Calculated with SevenNet-l3i5 in SevenNet 0.13.0, the minimum optical phonon frequency and mean nearest-neighbour distance of 10 crystals that contain niobium are collected in the table below. The column for mean atomic mass follows from each formula and is not an output of the calculations.

```
crystal     structure  mean atomic mass (u)  min. optical phonon at Γ (cm⁻¹)  mean nearest-neighbour distance (Å)
Ta3NbC4         Pm-3m                  85.5                              103                                 2.24
RbNbSe3          Amm2                  83.1                               40                                 2.70
TaNbPC          P-6m2                  79.2                             −100                                 2.32
YNbPb2O6       P4/mmm                  69.2                             −309                                 2.22
NbAl4Mo          F222                  49.5                              −34                                 2.69
TaNb2AsO10       P4mm                  43.0                             −199                                 1.86
TiNbN2          P-6m2                  42.2                              157                                 2.18
TiNbAl5Co      P4/mmm                  41.8                              −33                                 2.71
LuNbSiGeO8      I-4m2                  41.4                              112                                 1.77
Ca2NbSnO6      P4/mmm                  38.8                             −132                                 2.20
```

At the top of the minimum optical phonon frequency range sits TiNbN2 with 157 cm⁻¹. At the bottom is YNbPb2O6 with −309 cm⁻¹. Sorting by mean nearest-neighbour distance does not bring the minimum optical phonon frequencies into any recognisable pattern. Similar mean nearest-neighbour distance does not guarantee similar minimum optical phonon frequency: Ta3NbC4 (2.24 Å, 103 cm⁻¹) and YNbPb2O6 (2.22 Å, −309 cm⁻¹) are a case in point. Splitting the table, the 4 crystals that contain oxygen average −132 cm⁻¹ in minimum optical phonon frequency, while the remaining ones average 22 cm⁻¹. Per the usual convention, the table gives imaginary phonon frequencies as negative numbers. Should any appear for a structure, that structure is unstable in the form listed.